# A table of Fermi velocity and density of states near the Fermi level for elemental crystals

The table below lists the Fermi velocity and density of states near the Fermi level of 6 elemental crystals, all calculated with LDA+SOC in Elk 10.4.9. We start from structures that had already been relaxed with PBEsol.

| crystal | structure | mean Fermi velocity (×10⁵ m/s) | DOS within 0.2 eV of the Fermi level (states/eV per atom) |
|---|---|---|---|
| Na | bcc | 11.0 | 0.4 |
| In | Pm-3m | 13.4 | 0.5 |
| K | bcc | 8.3 | 0.7 |
| Co | fcc | 3.6 | 1.2 |
| Pt | fcc | 4.0 | 1.6 |
| Pr | hcp | 0.8 | 6.3 |

The density of states near the Fermi level is highest for Pr, at 6.3 states/eV per atom, and lowest for Na, at 0.4 states/eV per atom. There is a general tendency for the Fermi velocity to be lower in crystals whose density of states near the Fermi level is higher, even if not every pair follows it. A case that runs against it is In, whose density of states near the Fermi level of 0.5 states/eV per atom exceeds the 0.4 states/eV per atom of Na, while its Fermi velocity of 13.4 ×10⁵ m/s is higher than the value for Na, 11.0 ×10⁵ m/s.